Calculated distance to the site's neighbours and maximum gap near the Fermi level of point defects in crystals that contain sulfur

The table below lists the distance to the site's neighbours and maximum gap near the Fermi level of 10 point defects in crystals that contain sulfur, as calculated with r2SCAN+D3(BJ) in GPAW.

| crystal | crystal structure | defect | mean distance to neighbours (Å) | max. gap near the Fermi level (eV) |
|---|---|---|---|---|
| GaS | R-3m | 7.14% C | 2.0141 | 1.05 |
| HgS | P3_221 | 8.33% Al | 2.2568 | 0.25 |
| Ga4In2Se3S3 | Cm | 25% Si | 2.3577 | 0.22 |
| WMoSe2S2 | Pm | 25% P | 2.4024 | 0.23 |
| HfSnS4 | P-3m1 | Zr-doped, cell of 24 atoms | 2.5616 | 1.31 |
| GeSnS4 | P3m1 | 25% Cl | 2.6712 | 0.33 |
| Sn2Se3S | Pc | 25% Sb | 2.7212 | 0.21 |
| GaInS2 | P6_3mc | 12.5% Pb | 2.7351 | 0.50 |
| Sb4Se3S3 | P2_1/m | 12.5% Cd | 2.7805 | 0.93 |
| WS2 | P6_3/mmc | Sn-doped, cell of 24 atoms | 2.9598 | 0.52 |

The largest distance to the site's neighbours in the table is found for Sn-doped WS2, at 2.9598 Å, and the smallest distance to the site's neighbours for GaS with 7.14% C, at 2.0141 Å. The maximum gap near the Fermi level and the distance to the site's neighbours appear to vary independently of each other in this set. A mean distance to the site's neighbours of 2.3690 Å is obtained for the 3 crystals that contain gallium, and one of 2.6219 Å for the rest.